### Maximum shift of a host atom, defect formation energy and outward shift of the neighbours calculated for point defects in crystals that contain aluminium

For 8 point defects in crystals that contain aluminium, the maximum shift of a host atom, defect formation energy and outward shift of the neighbours were calculated with PBEsol using the unnamed code, and the results are collected in the table.

| crystal | crystal structure | defect | max. shift of a host atom (Å) | defect formation energy (eV) | mean outward shift of neighbours (Å) |
|---|---|---|---|---|---|
| Y3Sc2Al3O12 | Ia-3d | Sc-on-Al antisite, cell of 80 atoms | 0.18 | -0.5 | 0.164 |
| TiAl3O6 | R3 | Al vacancy (site 3 of 3), cell of 39 atoms | 0.25 | 0.6 | 0.158 |
| ThAl3 | P6_3/mmc | Th-on-Al antisite, cell of 24 atoms | 0.27 | 1.5 | 0.061 |
| CaAl2Ni3 | P6/mmm | Al-on-Ni antisite, cell of 36 atoms | 0.13 | 0.7 | 0.034 |
| Al4Co2CuRu | I4/mmm | Cu-on-Ru antisite, cell of 32 atoms | 0.02 | 0.9 | 0.007 |
| AlCu3 | P2_1/m | Cu vacancy (next to 1 Al and 11 Cu), cell of 31 atoms | 0.09 | 1.2 | -0.027 |
| AlIn6As7 | Cm | As vacancy (site 2 of 7), cell of 27 atoms | 0.65 | 2.3 | -0.250 |
| AlGa5As4N2 | P3m1 | As vacancy (site 3 of 4), cell of 47 atoms | 0.85 | 2.2 | -0.426 |

Of the crystals in the table, the Sc-on-Al antisite in Y3Sc2Al3O12 had the largest outward shift of the neighbours, at 0.164 Å, and the As vacancy in AlGa5As4N2 the smallest outward shift of the neighbours, at -0.426 Å. Across the table, the defect formation energy was generally lower for crystals whose outward shift of the neighbours was larger. Comparing the Th-on-Al antisite in ThAl3 with the Cu-on-Ru antisite in Al4Co2CuRu went against the tendency: the outward shift of the neighbours of the Th-on-Al antisite in ThAl3 was larger (0.061 Å against 0.007 Å), yet its defect formation energy was higher (1.5 eV against 0.9 eV). The defects were neutral, and their energies referred to atoms exchanged with the pure elements.